We report calculated formation energy and density for 9 crystals of space group Amm2 that contain arsenic. Calculations used PBEsol in VASP. Mean atomic mass is determined by the formula and was not computed.

```
crystal       formation energy (eV/atom)  density (g/cm³)  mean atomic mass (u)
GaB3As2N2                         0.1848             5.17                 35.00
Cu6SbAsSe8                       -0.0935             5.80                 75.61
ZnSnAs2                          -0.1051             5.52                 83.48
In8As5P3                         -0.1941             5.30                 86.63
TaWMoAs3                         -0.2623            11.64                114.25
AlGa2InAs4                       -0.2937             5.01                 72.62
Ga8As5P3                         -0.3427             4.91                 64.08
Al8As5P3                         -0.4823             3.23                 42.71
Sr2Pd4BiAsP2                     -0.7592             7.92                 94.68
```

Crystals with a higher mean atomic mass tend to have a higher density. In8As5P3 deviates from this trend: its mean atomic mass (86.63 u) exceeds that of Cu6SbAsSe8 (75.61 u), yet its density (5.30 g/cm³) is lower than that of Cu6SbAsSe8 (5.80 g/cm³). The lower density of In8As5P3, despite its heavier atoms, results from the larger volume they occupy: 27.2 Å³ per atom for In8As5P3 against 21.6 Å³ for Cu6SbAsSe8. Since density is mean atomic mass divided by volume per atom, this accounts for the difference. Along the series Al8As5P3 3.23 g/cm³, Ga8As5P3 4.91 g/cm³, In8As5P3 5.30 g/cm³, the density increases at each step down the group. Among the listed crystals, density is highest for TaWMoAs3 (11.64 g/cm³) and lowest for Al8As5P3 (3.23 g/cm³).